# Calculated change in volume per atom and substitution energy of scandium-doped crystals

For 6 scandium-doped crystals we calculated the change in volume per atom and substitution energy with SevenNet-l3i5, running SevenNet 0.13.0, and the results are summarised below.

| crystal | crystal structure | defect | change in volume (%) | substitution energy (eV) |
|---|---|---|---|---|
| Cs2BaHfS4 | P-3m1 | Sc-doped, cell of 32 atoms | −3.2 | −2.0 |
| Co | fcc | Sc-doped, cell of 27 atoms | 2.8 | −0.4 |
| ZrZnNi4 | F-43m | Sc-doped, cell of 24 atoms | −0.3 | −0.2 |
| TaNbC | P3m1 | Sc-doped, cell of 27 atoms | 0.8 | 0.0 |
| TiAl3 | C2/m | Sc-doped, cell of 24 atoms | 2.1 | 0.2 |
| HfTiO4 | Pmc2_1 | Sc-doped, cell of 24 atoms | 3.7 | 0.8 |

Of these crystals, Sc-doped HfTiO4 has the largest change in volume per atom, at 3.7 %, whilst Sc-doped Cs2BaHfS4 has the smallest change in volume per atom, at −3.2 %. On the whole, the substitution energy is higher where the change in volume per atom is larger. Compare Sc-doped Co and Sc-doped TaNbC: 2.8 % against 0.8 % for the change in volume per atom, but −0.4 eV against 0.0 eV for the substitution energy, so the substitution energy of Sc-doped Co is lower despite its larger change in volume per atom.

Each defect is neutral, and its energy assumes atoms are exchanged with the pure elements.